Crystals that contain tellurium: minimum direct gaps

For 9 crystals that contain tellurium, this entry gives minimum direct gaps as obtained from HSE06+D3(BJ) calculations in the unnamed plane-wave code. Relaxed structures served as input, obtained beforehand with r2SCAN+D3(BJ). Unlike the other columns, the mean atomic mass requires no calculation beyond the formula.

| crystal | structure | mean atomic mass (u) | minimum direct gap (eV) |
|---|---|---|---|
| In2Bi2Sb2Te9 | C2/m | 136.0 | 0.6 |
| TiGeTe6 | C2/m | 110.8 | 0.8 |
| GeBiTe3 | P-31m | 132.9 | 0.8 |
| Te6H2C7 | P-1 | 56.8 | 1.1 |
| TeH5C9ClO | P-1 | 17.2 | 1.5 |
| Te2C | Pnma | 89.1 | 1.5 |
| Al2GaTe3 | C2/m | 84.4 | 2.1 |
| Te3H8C16 | P2_12_12_1 | 21.6 | 2.8 |
| TeH8C13 | P2/c | 13.3 | 3.0 |

The minimum direct gap ranges from 0.6 eV for In2Bi2Sb2Te9 to 3.0 eV for TeH8C13. Crystals with a larger minimum direct gap tend to have a lower mean atomic mass. Compared with Te6H2C7, Te2C has a larger minimum direct gap, 1.5 eV against 1.1 eV. Even so, its mean atomic mass of 89.1 u is higher than that of Te6H2C7, 56.8 u. Among the 4 crystals that contain hydrogen, the minimum direct gap averages 2.1 eV. The remaining crystals average 1.2 eV.